We calculate the maximum gap near the Fermi level and maximum shift of a host atom of 7 point defects in crystals that contain sulfur with LDA, using Quantum ESPRESSO, and collect the results below.

```
crystal,crystal structure,defect,max. gap near the Fermi level (eV),max. shift of a host atom (Å)
Cd2SeS,Pmn2_1,"S-on-Se antisite, cell of 32 atoms",0.62,0.090
Zn4SeS3,P3m1,"Zn vacancy (site 1 of 4), cell of 31 atoms",1.85,0.121
ZnCd3S4,Cm,"Li interstitial, cell of 33 atoms",1.05,0.141
ZnS,zinc blende,"Zn interstitial, cell of 33 atoms",1.50,0.234
Cd6TeSe2S3,Cm,"Cd vacancy (site 5 of 6), cell of 35 atoms",0.67,0.241
KNa5S6,Amm2,"Na vacancy (site 1 of 3), cell of 35 atoms",0.75,0.622
Al2CdS4,spinel,"Al interstitial, cell of 29 atoms",0.96,1.730
```

In this set the maximum gap near the Fermi level does not follow the maximum shift of a host atom in any clear way. Averaged over the 3 crystals that contain selenium, the maximum shift of a host atom is 0.151 Å. The other crystals average 0.682 Å.